We start from a table of 10 crystals of space group C2/m. The columns give the mean nearest-neighbour distances, which were obtained from PBEsol calculations run in the unnamed code. The mean atomic mass is not a result of the calculations. It follows directly from the chemical formula.

| crystal | mean atomic mass (u) | mean nearest-neighbour distance (Å) |
|---|---|---|
| LaZrC4 | 46 | 1.692 |
| Zn2As2O7 | 36 | 1.754 |
| TiMoN2 | 43 | 2.128 |
| Zn2Cd5O7 | 57 | 2.187 |
| HfTa2Nb2C5 | 79 | 2.223 |
| Fe4Ni | 56 | 2.409 |
| CsCu3S2 | 65 | 2.446 |
| Zr4CoIr7 | 147 | 2.666 |
| Cr3Te4 | 95 | 2.697 |
| PdPt4 | 177 | 2.744 |

- The largest mean nearest-neighbour distance in the table belongs to PdPt4 (2.744 Å). The smallest belongs to LaZrC4 (1.692 Å).
- Comparing the columns, crystals with a larger mean nearest-neighbour distance mostly have a higher mean atomic mass as well.
- Compare Zn2As2O7 and LaZrC4. Zn2As2O7 has the larger mean nearest-neighbour distance, 1.754 Å against 1.692 Å. But its mean atomic mass, 36 u, is lower than the 46 u of LaZrC4.